The table lists the volume per atom and density of 9 crystals that contain lithium, calculated with PBE in VASP. The mean atomic mass in the table was obtained from the chemical formula and was not a result of the calculations.

| crystal | structure | mean atomic mass (u) | volume per atom (Å³) | density (g/cm³) |
|---|---|---|---|---|
| LiO2 | fluorite | 13.0 | 8.3 | 2.61 |
| LiBe3 | P6_3/mmc | 8.5 | 9.3 | 1.52 |
| LiAgN | P4/nmm | 42.9 | 11.9 | 6.00 |
| Li3O | Fdd2 | 9.2 | 12.4 | 1.23 |
| Li3BrO | Pm-3m | 23.3 | 12.6 | 3.07 |
| LiAlF4 | P4/mmm | 18.3 | 13.2 | 2.31 |
| LiH3 | P6/mmm | 2.5 | 13.6 | 0.30 |
| LiRe2 | P6/mmm | 126.5 | 14.7 | 14.29 |
| LiCl | I4mm | 21.2 | 17.1 | 2.06 |

The highest density in the set belonged to LiRe2, at 14.29 g/cm³, while LiH3 had the lowest density, at 0.30 g/cm³. The mean atomic mass tended to be higher where the density was higher, with some exceptions. An exception was LiO2, whose density of 2.61 g/cm³ exceeded the 2.06 g/cm³ of LiCl, while its mean atomic mass of 13.0 u was lower than the 21.2 u of LiCl. Although the atoms of LiCl are heavier, it is the less dense of the two because they take up more room, with a volume per atom of 17.1 Å³ against 8.3 Å³ for LiO2. Calculations with PBE generally overestimate volumes slightly, so the resulting densities are slightly underestimated.